## The effective electron mass and mean nearest-neighbour distance of crystals that contain germanium

This table gives calculated effective electron mass and mean nearest-neighbour distance for 13 crystals that contain germanium. The method is PBEsol, and the program is VASP 6.6.1. Whether every crystal here can actually be made is not answered by these calculations. Some are known only on paper.

```
crystal,structure,electron mass (mₑ),mean nearest-neighbour distance (Å)
Ge3CO8,C2,0.488,1.606
Zr3GeO8,Pmm2,0.487,1.958
GeSnO4,P312,0.453,1.787
GeC5,P3m1,0.452,1.591
Ge3Pb5O8,Imm2,0.353,2.135
V4Co4Si3Ge,P-43m,0.351,2.322
HfSiGeSnO8,I-4,0.349,1.786
Mg2SiGeN4,P2_1,0.307,1.853
Be2GeSnAs4,I-4,0.293,2.316
BaAlGeH,P3m1,0.258,2.148
BaAg2GeS4,I-42m,0.201,2.426
ZnCu2GeS4,Aem2,0.116,2.261
Cd2GeSnAsP3,P1,0.036,2.426
```

As a rule, though not without exceptions, a larger mean nearest-neighbour distance goes with a smaller effective electron mass in this table. The tendency does not hold for Zr3GeO8 and HfSiGeSnO8. The mean nearest-neighbour distance of Zr3GeO8 is larger (1.958 Å against 1.786 Å), but its effective electron mass is larger (0.487 mₑ against 0.349 mₑ).